## Crystals that contain tantalum compared by mean nearest-neighbour distance, Young's modulus and elastic constant C33

The table lists mean nearest-neighbour distance, Young's modulus and elastic constant C33 for 6 crystals that contain tantalum, calculated with PBEsol in Quantum ESPRESSO 7.5.

| crystal | mean nearest-neighbour distance (Å) | Young's modulus (GPa) | C33 (GPa) |
|---|---|---|---|
| Ba2ScTaO6 (P4/mmm) | 2.1638 | 250.74 | 270.14 |
| BaTaSbO6 (P312) | 2.0775 | 101.42 | 94.68 |
| TaMoC2 (P4/mmm) | 2.1884 | 534.97 | 744.29 |
| TaMoN (P3m1) | 2.1194 | 277.82 | 450.87 |
| Rb2KTaO8 (I-42m) | 1.8540 | 35.46 | 41.61 |
| TaN (WC type) | 2.2157 | 625.63 | 861.84 |

The largest mean nearest-neighbour distance in the table belongs to TaN, at 2.2157 Å. At the other end is Rb2KTaO8, with 1.8540 Å. There is a tendency for the Young's modulus to be higher in crystals whose mean nearest-neighbour distance is larger. Ba2ScTaO6 and TaMoN go against this. The mean nearest-neighbour distance is 2.1638 Å for Ba2ScTaO6 and 2.1194 Å for TaMoN, while the Young's modulus is 250.74 GPa for Ba2ScTaO6 and 277.82 GPa for TaMoN, so Ba2ScTaO6 has the lower Young's modulus despite its larger mean nearest-neighbour distance.